## Data on crystals that contain hydrogen: transverse speed of sound, elastic constant C44 and mean nearest-neighbour distance

Calculations with PET-MAD-S 1.6 in UPET 0.3.1 gave the transverse speed of sound, elastic constant C44 and mean nearest-neighbour distance listed here for 16 crystals that contain hydrogen.

| crystal | transverse speed of sound (km/s) | C44 (GPa) | mean nearest-neighbour distance (Å) |
|---|---|---|---|
| ZrHfH4 (R-3m) | 1.732 | 23 | 2.05 |
| Mg3BiH3 (Pm-3m) | 2.641 | 17 | 2.67 |
| BaSbH (R3m) | 1.804 | 24 | 2.16 |
| Ba2HF3 (R3m) | 2.423 | 25 | 2.68 |
| YH2 (fluorite) | 3.329 | 59 | 2.26 |
| Ba2ZnH6 (I4/mmm) | 2.528 | 38 | 2.15 |
| Cs2HF (R-3m) | 1.477 | 13 | 3.05 |
| Na2HCl (R-3m) | 2.734 | 15 | 2.60 |
| CsNaGeH6 (F-43m) | 1.238 | 7 | 1.93 |
| ScH2F (P4/mmm) | 3.899 | 16 | 1.96 |
| BaHF (half-Heusler) | 2.421 | 29 | 2.69 |
| LiSrH3 (cubic perovskite) | 4.008 | 52 | 2.06 |
| TiV2H4 (I4_1/a) | 3.103 | 46 | 1.81 |
| Rb3SiH7 (P4/mbm) | 1.757 | 8 | 2.06 |
| AgHF2 (R-3m) | 0.856 | 2 | 1.47 |
| Sr2ZnH6 (I4/mmm) | 2.630 | 34 | 2.06 |

The transverse speed of sound and the elastic constant C44 tend to rise together: a higher transverse speed of sound usually goes with a higher elastic constant C44. ScH2F departs from this pattern relative to Ba2ZnH6. Its transverse speed of sound is higher, 3.899 km/s against 2.528 km/s, while its elastic constant C44 is lower, 16 GPa against 38 GPa. Na2HCl and BaHF also break the tendency: Na2HCl has the higher transverse speed of sound (2.734 km/s against 2.421 km/s), yet its elastic constant C44 is lower (15 GPa against 29 GPa). Of all entries, LiSrH3 has the highest transverse speed of sound (4.008 km/s) and AgHF2 the lowest (0.856 km/s).